**Tabulated defect formation energy, outward shift of the neighbours and maximum shift of a host atom of phosphorus vacancies in crystals that contain phosphorus**

The table below lists the defect formation energy, outward shift of the neighbours and maximum shift of a host atom of 16 phosphorus vacancies in crystals that contain phosphorus, calculated with PBEsol in GPAW.

```json
[
  {"crystal": "Sr3P4", "crystal structure": "Fdd2", "defect": "P vacancy (8-fold site), cell of 27 atoms", "defect formation energy (eV)": 1.8, "mean outward shift of neighbours (Å)": 0.00, "max. shift of a host atom (Å)": 0.11},
  {"crystal": "InB2AsP2", "crystal structure": "I-4m2", "defect": "P vacancy, cell of 29 atoms", "defect formation energy (eV)": 1.2, "mean outward shift of neighbours (Å)": 0.28, "max. shift of a host atom (Å)": 0.47},
  {"crystal": "AlInP2", "crystal structure": "P-4m2", "defect": "P vacancy, cell of 31 atoms", "defect formation energy (eV)": 3.3, "mean outward shift of neighbours (Å)": -0.20, "max. shift of a host atom (Å)": 0.48},
  {"crystal": "ZrCuSiP", "crystal structure": "P4/nmm", "defect": "P vacancy, cell of 31 atoms", "defect formation energy (eV)": 2.5, "mean outward shift of neighbours (Å)": -0.02, "max. shift of a host atom (Å)": 0.08},
  {"crystal": "AlInAsP", "crystal structure": "P3m1", "defect": "P vacancy, cell of 35 atoms", "defect formation energy (eV)": 3.1, "mean outward shift of neighbours (Å)": -0.19, "max. shift of a host atom (Å)": 1.04},
  {"crystal": "TaNb3P4", "crystal structure": "Cm", "defect": "P vacancy (site 1 of 4), cell of 23 atoms", "defect formation energy (eV)": 4.6, "mean outward shift of neighbours (Å)": 0.01, "max. shift of a host atom (Å)": 0.04},
  {"crystal": "AlIn3P4", "crystal structure": "P-43m", "defect": "P vacancy, cell of 31 atoms", "defect formation energy (eV)": 2.9, "mean outward shift of neighbours (Å)": -0.18, "max. shift of a host atom (Å)": 0.39},
  {"crystal": "NbP2", "crystal structure": "C2/m", "defect": "P vacancy (4-fold site), cell of 35 atoms", "defect formation energy (eV)": 3.2, "mean outward shift of neighbours (Å)": -0.19, "max. shift of a host atom (Å)": 0.20},
  {"crystal": "Nb2AsP", "crystal structure": "Cm", "defect": "P vacancy (site 2 of 2), cell of 23 atoms", "defect formation energy (eV)": 4.8, "mean outward shift of neighbours (Å)": 0.03, "max. shift of a host atom (Å)": 0.06},
  {"crystal": "FePO3", "crystal structure": "R3m", "defect": "P vacancy, cell of 39 atoms", "defect formation energy (eV)": 4.1, "mean outward shift of neighbours (Å)": 0.19, "max. shift of a host atom (Å)": 0.57},
  {"crystal": "NbSiP", "crystal structure": "P4/nmm", "defect": "P vacancy, cell of 23 atoms", "defect formation energy (eV)": 2.8, "mean outward shift of neighbours (Å)": 0.01, "max. shift of a host atom (Å)": 0.10},
  {"crystal": "InP", "crystal structure": "zinc blende", "defect": "P vacancy, cell of 31 atoms", "defect formation energy (eV)": 2.3, "mean outward shift of neighbours (Å)": -0.25, "max. shift of a host atom (Å)": 0.25},
  {"crystal": "Al4AsP3", "crystal structure": "Cm", "defect": "P vacancy (site 3 of 3), cell of 31 atoms", "defect formation energy (eV)": 4.0, "mean outward shift of neighbours (Å)": -0.18, "max. shift of a host atom (Å)": 0.62},
  {"crystal": "Ga2AsP", "crystal structure": "R3m", "defect": "P vacancy, cell of 27 atoms", "defect formation energy (eV)": 3.4, "mean outward shift of neighbours (Å)": -0.23, "max. shift of a host atom (Å)": 0.72},
  {"crystal": "BP", "crystal structure": "zinc blende", "defect": "P vacancy, cell of 31 atoms", "defect formation energy (eV)": 5.1, "mean outward shift of neighbours (Å)": 0.12, "max. shift of a host atom (Å)": 0.12},
  {"crystal": "Ca3Ag3AsP2", "crystal structure": "P-6", "defect": "P vacancy (next to 6 Ag and 3 Ca), cell of 26 atoms", "defect formation energy (eV)": 2.2, "mean outward shift of neighbours (Å)": -0.06, "max. shift of a host atom (Å)": 0.11}
]
```

The defect formation energy ranges from 1.2 eV for the P vacancy in InB2AsP2 to 5.1 eV for the P vacancy in BP. Knowing the outward shift of the neighbours of a crystal in this table gives no clear indication of its defect formation energy.

Each defect is neutral. Its energy is taken for atoms exchanged with the pure elements.